Calculated mean nearest-neighbour distance, surface energy and density of states near the Fermi level of films that contain lanthanum

The values in the table were not taken from experiment but calculated with r2SCAN in the unnamed code: they gave the mean nearest-neighbour distance, surface energy and density of states near the Fermi level of 7 films that contain lanthanum.

```
crystal           crystal structure    film  mean nearest-neighbour distance (Å)  surface energy (J/m²)  DOS within 0.2 eV of the Fermi level (states/eV per atom)
LaY(11-20)                      R3m   3.7 Å                                 3.43                    1.0                                                      2.316
LaSi(010)                      Pnma   5.9 Å                                 2.77                    0.9                                                      0.957
La2InNi2(100)                P4/mbm  15.0 Å                                 2.70                    1.1                                                      0.736
La2BiTe(110)               I4_1/amd   9.2 Å                                 3.21                    0.9                                                      0.596
LaCuAuGe2(100)                I-4m2   4.3 Å                                 2.60                    1.2                                                      0.335
LaAlSi2(11-20)                P-3m1  10.4 Å                                 2.61                    1.0                                                      0.320
La2CoCuO6(11-20)                R-3   5.5 Å                                 1.94                    0.9                                                      0.163
```

- The table showed a tendency for the mean nearest-neighbour distance to be larger in crystals whose density of states near the Fermi level was higher.
- For LaSi(010) compared with La2BiTe(110), the tendency was reversed. The density of states near the Fermi level was 0.957 states/eV per atom against 0.596 states/eV per atom, while the mean nearest-neighbour distance was 2.77 Å against 3.21 Å, so LaSi(010) had the higher density of states near the Fermi level and still the smaller mean nearest-neighbour distance.
- In this set, the density of states near the Fermi level ranged from 0.163 states/eV per atom for La2CoCuO6(11-20) to 2.316 states/eV per atom for LaY(11-20).